**Films that contain nickel: calculated net spin moment per atom and density of states near the Fermi level**

Here we give the net spin moment per atom and density of states near the Fermi level for 15 films that contain nickel. These are calculated values, obtained with PBEsol in FLEUR MaX-R8.1.

| crystal | crystal structure | film | net moment per atom (μB) | DOS within 0.2 eV of the Fermi level (states/eV per atom) |
|---|---|---|---|---|
| Ni3Ru2(001) | – | 9 Å, Ru at the surface | 0.19 | 1.59 |
| CoNiPd2(110) | Pmmm | 8.5 Å | 0.84 | 1.41 |
| Fe3Ni5Ru2(110) | – | 9 Å, Ru at the surface | 1.26 | 1.40 |
| CoNiPt2(110) | Pmmm | 6.4 Å | 0.87 | 1.30 |
| Ni3Cu2Pt(11-20) | – | 7 Å, Pt at the surface | 0.33 | 1.30 |
| Co3Ni2Pt(001) | – | 10 Å, Co at the surface | 1.20 | 1.28 |
| CoNi2(0001) | – | 12 Å, Ni at the surface | 1.02 | 1.28 |
| Ni3Cu2Ru(11-20) | – | 7 Å, Ru at the surface | 0.63 | 1.27 |
| Fe3Co4Ni6Pt2(100) | – | 11 Å, Pt at the surface | 1.27 | 1.17 |
| FeNi3(111) | Cu3Au type | 4.0 Å | 1.18 | 1.16 |
| Fe2NiPt(110) | Pmmm | 4.2 Å | 1.80 | 1.12 |
| CoNiCu(100) | – | 12 Å, Co at the surface | 0.74 | 1.11 |
| Ni3Cu2Ag(11-20) | – | 7 Å, Ag at the surface | 0.19 | 1.07 |
| FeNi2Cu(001) | – | 9 Å, Cu at the surface | 0.91 | 0.89 |
| V2Ni3Si4(111) | – | 9 Å, V at the surface | 0.29 | 0.71 |

Of all the crystals in the table, Ni3Ru2(001) has the highest density of states near the Fermi level (1.59 states/eV per atom) and V2Ni3Si4(111) has the lowest density of states near the Fermi level (0.71 states/eV per atom). Set against the density of states near the Fermi level, the net spin moment per atom of these crystals shows no evident trend.